### Sulfur vacancies in crystals that contain sulfur, with calculated maximum gap near the Fermi level and defect formation energy

This page collects calculated values of maximum gap near the Fermi level and defect formation energy for 12 sulfur vacancies in crystals that contain sulfur. All calculations were carried out in CP2K with LDA.

```
crystal,crystal structure,defect,max. gap near the Fermi level (eV),defect formation energy (eV)
Sn4Se3S5,P3m1,"S vacancy (site 1 of 5), cell of 35 atoms",0.476,1.6
Sn4SeS7,Cm,"S vacancy (site 3 of 7), cell of 23 atoms",0.312,1.8
Sn2SeS3,P3m1,"S vacancy (site 1 of 3), cell of 23 atoms",0.203,1.9
SnS2,P6_3mc,"S vacancy (site 1 of 2), cell of 23 atoms",0.222,1.9
GaInS2,P-6m2,"S vacancy (next to 3 In), cell of 31 atoms",0.539,2.1
PbSnS2,Amm2,"S vacancy (5-fold site), cell of 23 atoms",0.325,2.2
Cd4Te2SeS,Pmm2,"S vacancy, cell of 31 atoms",1.030,2.7
Cd4SeS3,P3m1,"S vacancy (site 3 of 3), cell of 31 atoms",1.021,2.8
ZnCd3S4,Cm,"S vacancy (site 1 of 4), cell of 31 atoms",1.195,3.0
ZnS,zinc blende,"S vacancy, cell of 31 atoms",2.357,4.0
MgZn2S3,P3m1,"S vacancy (next to 4 Zn), cell of 23 atoms",1.507,4.1
Hg2SO4,P2/c,"S vacancy, cell of 27 atoms",0.924,8.3
```

A higher defect formation energy usually goes with a larger maximum gap near the Fermi level in this table. The S vacancy in Hg2SO4 and the S vacancy in ZnCd3S4 run counter to this tendency. The S vacancy in Hg2SO4 has the higher defect formation energy of the two, 8.3 eV against 3.0 eV, but a smaller maximum gap near the Fermi level, 0.924 eV against 1.195 eV. Of all entries, the S vacancy in ZnS shows the largest maximum gap near the Fermi level (2.357 eV). At the other end stands the S vacancy in Sn2SeS3, with 0.203 eV. Of the crystals in the table, 3 contain zinc. Their mean maximum gap near the Fermi level is 1.686 eV, while that of the rest is 0.561 eV.